### Entropy at 298 K, basal-plane product of resistivity and mean free path and basal-plane Drude plasma energy computed for a set of crystals that contain nickel

Calculations with PBEsol in Quantum ESPRESSO gave the entropy at 298 K, basal-plane product of resistivity and mean free path and basal-plane Drude plasma energy of the 7 crystals that contain nickel listed here.

| crystal | structure | entropy at 298 K (J/(K·mol of atoms)) | basal-plane product of resistivity and mean free path (×10⁻¹⁶ Ω m²) | basal-plane Drude plasma energy (eV) |
|---|---|---|---|---|
| NiCu | P4/mmm | 29.0 | 5.809 | 6.13 |
| NiTe | NiAs type | 38.4 | 9.613 | 5.59 |
| AlNi | R-3m | 26.0 | 11.251 | 5.44 |
| Al2NiRh | P4/mmm | 25.8 | 11.594 | 5.35 |
| Ni2Si | I4/mmm | 24.7 | 12.728 | 5.67 |
| Al3NiRu2 | P-3m1 | 23.7 | 13.964 | 5.20 |
| CoNiSi4 | P4/mmm | 19.6 | 14.009 | 5.78 |

The highest entropy at 298 K was found for NiTe, at 38.4 J/(K·mol of atoms). The lowest entropy at 298 K belonged to CoNiSi4, at 19.6 J/(K·mol of atoms). As a tendency, the entropy at 298 K was lower for crystals with a larger basal-plane product of resistivity and mean free path. NiTe and NiCu did not follow this tendency. NiTe had the larger basal-plane product of resistivity and mean free path of the two (9.613 ×10⁻¹⁶ Ω m² against 5.809 ×10⁻¹⁶ Ω m²), but its entropy at 298 K of 38.4 J/(K·mol of atoms) was higher than the 29.0 J/(K·mol of atoms) of NiCu.